Formation energy, band gap, effective electron mass and volume per atom in crystals that contain barium

This table gives calculated values of the formation energy, band gap, effective electron mass and volume per atom for 10 crystals that contain barium. The calculations were carried out with PBE in SIESTA.

| crystal | formation energy (eV/atom) | band gap (eV) | electron mass (mₑ) | volume per atom (Å³) |
|---|---|---|---|---|
| BaSrFeH6 (F-43m) | -0.58 | 1.098 | 1.42 | 12.634 |
| BaSrHf2O6 (Fm-3m) | -3.46 | 3.573 | 0.47 | 14.617 |
| BaCaZr2O6 (P4/mmm) | -3.32 | 3.148 | 0.50 | 14.674 |
| BaCaZr2O6 (Fm-3m) | -3.29 | 3.117 | 0.50 | 14.730 |
| Ba3ZrSn2O9 (Cmmm) | -2.69 | 1.519 | 0.27 | 14.957 |
| BaSr3In4O10 (P1) | -2.23 | 1.022 | 0.28 | 16.634 |
| Ba2SnO4 (Pbam) | -2.38 | 1.820 | 0.39 | 17.534 |
| Ba4ICl3F4 (I4mm) | -3.50 | 5.211 | 0.61 | 25.090 |
| BaSnS2 (R-3m) | -1.33 | 1.401 | 0.28 | 29.650 |
| Ba2LaNbSe6 (C2/m) | -1.61 | 0.393 | 0.37 | 31.130 |

In general, the band gap is smaller where the formation energy is higher, with some exceptions. The comparison of BaSrFeH6 with Ba2LaNbSe6 runs against this pattern. Although BaSrFeH6 has a higher formation energy (-0.58 eV/atom versus -1.61 eV/atom), its band gap of 1.098 eV is larger than that of Ba2LaNbSe6 (0.393 eV). BaSnS2 also departs from the tendency. Its formation energy of -1.33 eV/atom is higher than the -2.23 eV/atom of BaSr3In4O10, yet its band gap, 1.401 eV, is larger than that of BaSr3In4O10, which is 1.022 eV. The highest formation energy in the table belongs to BaSrFeH6 (-0.58 eV/atom), while Ba4ICl3F4 has the lowest (-3.50 eV/atom). If the table is divided into the 6 crystals that contain oxygen and the others, the mean formation energy of the two groups is -2.90 eV/atom and -1.76 eV/atom respectively. Densities from PBE are usually slightly too low, because the volumes it gives are slightly larger than measured. Not all of these crystals are necessarily obtainable in practice, since calculations like these cannot show that, and some exist only on paper.